## Results for crystals of space group R-3m: minimum optical phonon frequency and maximum zone-centre phonon frequency without LO shift

Calculations with rVV10, carried out in the unnamed code, provide the minimum optical phonon frequency and maximum zone-centre phonon frequency without LO shift of the 11 crystals of space group R-3m listed below.

```
crystal     min. optical phonon at Γ (cm⁻¹)  max. phonon at Γ, no LO shift (cm⁻¹)
MgSc2Se4                              24.58                                   342
PbAs2Te2S2                            30.55                                   239
As2Te2Se                              38.44                                   203
CoCl2                                151.43                                   248
SnSb2Te4                              32.96                                   153
ZnCl2                                113.92                                   248
Sc2Te2Se                              51.28                                   252
Bi2Te3                                38.02                                   133
Sc2SnTe4                              39.41                                   225
HfS2                                 133.20                                   321
GeSb2S4                               12.03                                   345
```

Of the crystals in the table, GeSb2S4 has the highest maximum zone-centre phonon frequency without LO shift, at 345 cm⁻¹, and Bi2Te3 has the lowest, at 133 cm⁻¹. The values of minimum optical phonon frequency do not follow those of maximum zone-centre phonon frequency without LO shift in any recognizable pattern here.